The table below has 18 crystals that contain oxygen in it. The columns are volume per atom and minimum direct gap. None of it is measured. It all comes from r2SCAN+rVV10 runs in VASP 6.6.1.

```
crystal      structure  volume per atom (Å³)  minimum direct gap (eV)
NbAlO4           P-4m2                   9.9                    2.488
BaO2            I4/mmm                  16.7                    2.601
YAlO3             R-3c                  10.0                    5.694
SiSnPb2O8         Immm                  11.9                    0.396
MgSnO3            P4mm                  13.5                    2.014
CuBiO2            Immm                  16.2                    0.823
ScAl2BiO6        I-42m                  10.0                    3.183
KNbO3              R3m                  12.9                    3.528
LiInO2            R-3m                  10.8                    3.174
WO3             P4/ncc                  13.3                    1.460
AlPO4              I-4                  14.8                    6.517
SeO2              Aea2                  15.6                    2.229
Ge2CO2           I-4m2                  11.8                    1.869
GeSnO4           P-3m1                  12.0                    2.706
TiGeO3             R-3                  13.7                    1.579
BaSrTi2O6       P4/mmm                  12.3                    2.267
ZnO        zinc blende                  11.8                    1.075
LaNbO4           P-4m2                  12.6                    2.283
```

What about the minimum direct gap and the volume per atom? In this table I don't see a clear link between them. The minimum direct gap runs from 0.396 eV for SiSnPb2O8 up to 6.517 eV for AlPO4. SeO2 and BaSrTi2O6 have nearly equal minimum direct gaps, 2.229 eV and 2.267 eV. Their volumes per atom differ clearly, 15.6 Å³ and 12.3 Å³.